**Results for molybdenum vacancies: outward shift of the neighbours, defect formation energy and maximum shift of a host atom**

Each row of the table is one of 7 molybdenum vacancies. The columns give the outward shift of the neighbours, defect formation energy and maximum shift of a host atom. All entries were obtained with SevenNet-0+D3(BJ) in SevenNet 0.13.0.

```
crystal	crystal structure	defect	mean outward shift of neighbours (Å)	defect formation energy (eV)	max. shift of a host atom (Å)
WMoTe2S2	P3m1	Mo vacancy, cell of 23 atoms	-0.08	2.9	0.092
Mo4Se3S5	P3m1	Mo vacancy (site 2 of 4), cell of 35 atoms	-0.12	3.6	0.121
WMo2Se3S3	Cm	Mo vacancy (next to 2 S and 4 Se), cell of 26 atoms	-0.10	3.9	0.207
WMoSe2S2	P3m1	Mo vacancy, cell of 23 atoms	-0.10	4.5	0.136
WMoSeS3	P3m1	Mo vacancy, cell of 23 atoms	-0.03	5.7	0.077
WMoS4	R3m	Mo vacancy, cell of 23 atoms	-0.05	5.9	0.108
Mo4SeS7	P3m1	Mo vacancy (site 1 of 4), cell of 47 atoms	-0.04	5.9	0.064
```

In most pairs of crystals, the one with the higher defect formation energy also has the larger outward shift of the neighbours. An exception appears with the Mo vacancy in WMo2Se3S3 and the Mo vacancy in WMoTe2S2. With 3.9 eV, the Mo vacancy in WMo2Se3S3 has the higher defect formation energy, while the Mo vacancy in WMoTe2S2 has 2.9 eV. The outward shift of the neighbours of the Mo vacancy in WMo2Se3S3, -0.10 Å, is smaller than the -0.08 Å of the Mo vacancy in WMoTe2S2. The defects are neutral. Their energies refer to atoms exchanged with the pure elements.